## Computed maximum zone-centre phonon frequency without LO shift, minimum optical phonon frequency and density across crystals of space group Immm that contain sulfur

Here we present maximum zone-centre phonon frequency without LO shift, minimum optical phonon frequency and density for 6 crystals of space group Immm that contain sulfur, all calculated with r2SCAN in VASP.

```
crystal,"max. phonon at Γ, no LO shift (cm⁻¹)",min. optical phonon at Γ (cm⁻¹),density (g/cm³)
Mg5Se4S,320,97,3.9
BaS2,487,97,3.6
CaS2,489,144,2.5
Ca5Se4S,269,83,3.6
Ba5Se4S,194,52,4.8
SrS2,487,117,3.1
```

In this set, the density spans 2.5 g/cm³ (CaS2) to 4.8 g/cm³ (Ba5Se4S). As a general tendency, the density is lower in crystals whose minimum optical phonon frequency is higher.

Mg5Se4S and Ca5Se4S go against this trend: Mg5Se4S has the higher minimum optical phonon frequency of the two (97 cm⁻¹ against 83 cm⁻¹), yet its density is higher (3.9 g/cm³ against 3.6 g/cm³). On average, the density is 4.1 g/cm³ for the 3 crystals that contain selenium and 3.1 g/cm³ for the others.